This table brings together the density of states near the Fermi level, formation energy and volume per atom of 8 crystals that contain carbon. The numbers come from calculations with r2SCAN in GPAW 26.7.0.

```
crystal     structure  DOS within 0.2 eV of the Fermi level (states/eV per atom)  formation energy (eV/atom)  volume per atom (Å³)
ZrHfCN           P3m1                                                      0.286                     −1.3743                12.337
Ta2Nb2CN3      I4/mmm                                                      0.454                     −0.9866                10.803
WCS              C2/m                                                      0.386                      0.2667                11.862
Ti2AlC       P6_3/mmc                                                      0.323                     −0.8176                13.864
Nb3RuCN2         I4mm                                                      0.536                     −0.5636                11.755
Si7C             Amm2                                                      0.055                      0.2134                17.506
Si3Ge2PbC2       Amm2                                                      0.223                      0.5092                17.189
YNi2B2C        I4/mmm                                                      0.487                     −0.5864                10.743
```

The largest volume per atom belongs to Si7C and the smallest volume per atom to YNi2B2C, with 17.506 Å³ and 10.743 Å³ respectively. The volume per atom and the density of states near the Fermi level pull in opposite directions. A larger volume per atom usually means a lower density of states near the Fermi level.

Not every crystal fits, though. Ti2AlC has a volume per atom of 13.864 Å³ against 12.337 Å³ for ZrHfCN, but its density of states near the Fermi level, at 0.323 states/eV per atom, is higher than the 0.286 states/eV per atom of ZrHfCN. For the 3 entries that contain nitrogen, the mean volume per atom comes to 11.632 Å³, while the remaining crystals average 14.233 Å³.